The values in the following table are the densities of states at the Fermi level of 6 crystals that contain nitrogen. I obtained them from LDA calculations carried out in ABINIT. Before these calculations I relaxed the crystal structures with a different method, PBE. Unlike the other columns, the mean atomic mass comes from the formula and not from any calculation.

```
crystal        DOS at the Fermi level (states/eV per atom)  mean atomic mass (u)
WN (WC type)                                          0.52                 98.92
TaN (WC type)                                         0.03                 97.48
NbN (WC type)                                         0.12                 53.46
AlGaPN (Pmm2)                                         0.03                 35.42
VN (WC type)                                          0.14                 32.47
VN (wurtzite)                                         0.47                 32.47
```

In the series VN (WC type) 0.14 states/eV per atom, NbN 0.12 states/eV per atom, TaN 0.03 states/eV per atom a single element is replaced by the next one down its group each time, and each replacement lowers the density of states at the Fermi level. Between mean atomic mass and density of states at the Fermi level there is no evident link in these data. A near match in mean atomic mass (98.92 u for WN, 97.48 u for TaN) does not bring a match in density of states at the Fermi level, which is 0.52 states/eV per atom and 0.03 states/eV per atom respectively.